Worked example: maximum zone-centre phonon frequency without LO shift and volume per atom of crystals of space group P4/mmm

Here we look at 11 crystals of space group P4/mmm. Their maximum zone-centre phonon frequency without LO shift and volume per atom, given in the table, come from calculations with MACE-MPA-0 carried out in MACE. The mean atomic mass is fixed by the formula, so it is not among the calculated results.

\begin{tabular}{lrrr}
\hline
crystal & max. phonon at Γ, no LO shift (cm⁻¹) & volume per atom (Å³) & mean atomic mass (u) \\
\hline
Mn2AlAgO6 & 678 & 10.565 & 34.1 \\
LiTiCo6C2 & 638 & 10.455 & 43.2 \\
KNb2AlO6 & 619 & 13.341 & 34.8 \\
Nb3GeO8 & 585 & 11.157 & 39.9 \\
VAlCo2 & 365 & 11.873 & 48.9 \\
Cs2PdCl4 & 311 & 39.792 & 73.4 \\
Fe2CoNi8Pd & 256 & 11.528 & 62.2 \\
Zn4P2S & 253 & 18.227 & 50.8 \\
Co3Pt2Mo5 & 219 & 13.956 & 104.7 \\
Cd2TeS & 151 & 25.084 & 96.1 \\
InSnTe2 & 81 & 32.055 & 122.2 \\
\hline
\end{tabular}

There is a general tendency for the maximum zone-centre phonon frequency without LO shift to be lower in crystals whose mean atomic mass is higher, even if not every pair follows it. One exception is Cs2PdCl4 compared with Zn4P2S. Its mean atomic mass of 73.4 u exceeds the 50.8 u of Zn4P2S, while its maximum zone-centre phonon frequency without LO shift of 311 cm⁻¹ is higher than the 253 cm⁻¹ of Zn4P2S.

The maximum zone-centre phonon frequency without LO shift is highest for Mn2AlAgO6, at 678 cm⁻¹, and lowest for InSnTe2, at 81 cm⁻¹. Among the crystals, 3 contain oxygen. Their mean maximum zone-centre phonon frequency without LO shift is 627 cm⁻¹, against 284 cm⁻¹ for the others.